Effective hole mass and minimum direct gap of crystals of 5 elements

The table below lists the effective hole mass and minimum direct gap of 8 crystals of 5 elements, which we calculate with LDA in GPAW. A relaxation with r2SCAN provides the crystal structures for these calculations. The formula gives the mean atomic mass, so no calculation enters it.

```
crystal         structure  mean atomic mass (u)  hole mass (mₑ)  minimum direct gap (eV)
Al2Ga2SbAs2P         Aem2                  62.0             0.2                    0.688
Mg2BeCd2HgSe6          Pm                  79.7             0.3                    0.887
AlInHgTe2S2            C2                  94.5             0.3                    0.673
ZnBe5Cd3Hg3S12       P31m                  59.8             0.3                    0.683
Mg2BeCd2HgS6           Pm                  56.3             0.4                    1.435
Ca3LiMgB3N6          R-3m                  19.1             0.8                    2.590
BaSrZrHfO6           P2/m                  59.1             1.2                    3.456
TiZnCuAgS4            I-4                  51.6             1.6                    0.892
```

The effective hole mass ranges from 0.2 mₑ for Al2Ga2SbAs2P to 1.6 mₑ for TiZnCuAgS4. In most cases, a larger effective hole mass goes together with a lower mean atomic mass.

The tendency does not hold for AlInHgTe2S2 and Al2Ga2SbAs2P. With 0.3 mₑ against 0.2 mₑ, AlInHgTe2S2 has the larger effective hole mass, yet its mean atomic mass (94.5 u) is higher than that of Al2Ga2SbAs2P (62.0 u). A mean effective hole mass of 0.3 mₑ holds for the 4 crystals that contain mercury, against 1.0 mₑ for the remaining ones.